### Computed maximum atomic spin moments for a set of crystals of space group R-3m

Table 1 gives calculated values of maximum atomic spin moments for 12 crystals of space group R-3m. The calculations used PBE and were run in Quantum ESPRESSO 7.5. The mean atomic mass requires no calculation beyond the formula of each crystal.

\begin{tabular}{lrr}
\hline
crystal & mean atomic mass (u) & max. spin moment of an atom (μB) \\
\hline
Ni4PdPt & 89.4 & 0.605 \\
FeMo3 & 85.9 & 2.228 \\
Mn2PI & 66.9 & 3.621 \\
TiAl2Co & 40.2 & 0.884 \\
Mn2Ni3O5 & 36.6 & 3.874 \\
K4MnPtF12 & 35.2 & 2.412 \\
CrFe3Co2O8 & 33.2 & 3.345 \\
MgMn3Cu2O8 & 31.7 & 2.539 \\
CaNi4O8 & 31.0 & 1.343 \\
CaMn4O8 & 29.8 & 2.156 \\
Li3NbFe3O8 & 27.3 & 3.708 \\
Li3FeNi3O8 & 25.4 & 1.481 \\
\hline
\end{tabular}

Of the crystals listed, Mn2Ni3O5 has the largest maximum atomic spin moment, at 3.874 μB. The smallest maximum atomic spin moment belongs to Ni4PdPt, at 0.605 μB. The mean atomic mass and the maximum atomic spin moment do not appear to be related in any clear way in these data. The 5 crystals that contain manganese have a mean maximum atomic spin moment of 2.920 μB. The remaining crystals average 1.942 μB.